For 13 crystals of space group Cmcm I calculated the formation energy, transverse speed of sound, bulk modulus and minimum optical phonon frequency with PET-OMAD-S, using UPET, and collected the results below.

<table>
<tr><th>crystal</th><th>formation energy (eV/atom)</th><th>transverse speed of sound (km/s)</th><th>bulk modulus (GPa)</th><th>min. optical phonon at Γ (cm⁻¹)</th></tr>
<tr><td>InI</td><td>-0.55</td><td>1.3</td><td>18.67</td><td>30.44</td></tr>
<tr><td>BaSn</td><td>-0.73</td><td>1.5</td><td>26.43</td><td>50.33</td></tr>
<tr><td>BaPd</td><td>-0.48</td><td>1.4</td><td>33.26</td><td>63.88</td></tr>
<tr><td>LiTi2N3</td><td>-1.50</td><td>4.4</td><td>132.47</td><td>204.13</td></tr>
<tr><td>YSi</td><td>-0.93</td><td>3.6</td><td>88.26</td><td>148.42</td></tr>
<tr><td>SrSi</td><td>-0.52</td><td>2.8</td><td>42.89</td><td>103.82</td></tr>
<tr><td>YGe</td><td>-0.98</td><td>3.0</td><td>80.51</td><td>99.90</td></tr>
<tr><td>TiSi2</td><td>-0.67</td><td>4.9</td><td>132.58</td><td>194.98</td></tr>
<tr><td>Mg3VN3</td><td>-0.90</td><td>4.5</td><td>114.79</td><td>56.36</td></tr>
<tr><td>K2LiSb</td><td>-0.48</td><td>1.8</td><td>14.87</td><td>58.29</td></tr>
<tr><td>AlMoB</td><td>-0.48</td><td>4.7</td><td>200.16</td><td>180.27</td></tr>
<tr><td>TiNb2N3</td><td>-1.53</td><td>4.5</td><td>281.21</td><td>167.82</td></tr>
<tr><td>NbGe2</td><td>-0.30</td><td>2.5</td><td>134.03</td><td>66.63</td></tr>
</table>

As a rule, though with exceptions, the bulk modulus is higher where the transverse speed of sound is higher. Compare YSi and NbGe2: YSi has a transverse speed of sound of 3.6 km/s and NbGe2 one of 2.5 km/s, so YSi has the higher transverse speed of sound. Its bulk modulus is lower, though: 88.26 GPa for YSi, 134.03 GPa for NbGe2. The bulk modulus runs from 14.87 GPa for K2LiSb up to 281.21 GPa for TiNb2N3. Averaged over the 3 crystals that contain titanium, the bulk modulus is 182.09 GPa. For the rest it is 75.39 GPa.